## Current results on change in volume per atom, maximum gap near the Fermi level and maximum atomic spin moment for point defects in crystals that contain hafnium

So far I have finished 6 point defects in crystals that contain hafnium. The table shows their change in volume per atom, maximum gap near the Fermi level and maximum atomic spin moment, all calculated with PBEsol in VASP.

```
crystal     crystal structure                      defect  change in volume (%)  max. gap near the Fermi level (eV)  max. spin moment of an atom (μB)
HfO2                 P2_12_12                     6.25% N                   0.6                                2.15                              0.51
Zr2HfTiO8                Cmmm   N-doped, cell of 24 atoms                   0.8                                1.92                              0.44
HfTiO4                 Pmc2_1                     6.25% N                   1.5                                1.45                              0.50
ZrHfGe2O8               I-4m2  Al-doped, cell of 36 atoms                  −0.1                                4.16                              0.12
SrHfC3N6                   R3  La-doped, cell of 44 atoms                   0.5                                3.30                              0.13
Sr3HfTi2O9              P-3m1  Bi-doped, cell of 30 atoms                   5.9                                1.15                              0.20
```

Sorted by maximum gap near the Fermi level, the crystals come in exactly the reverse order of a sort by change in volume per atom, with no exception. Of the crystals in the table, Bi-doped Sr3HfTi2O9 has the largest change in volume per atom (5.9 %) and Al-doped ZrHfGe2O8 the smallest change in volume per atom (−0.1 %).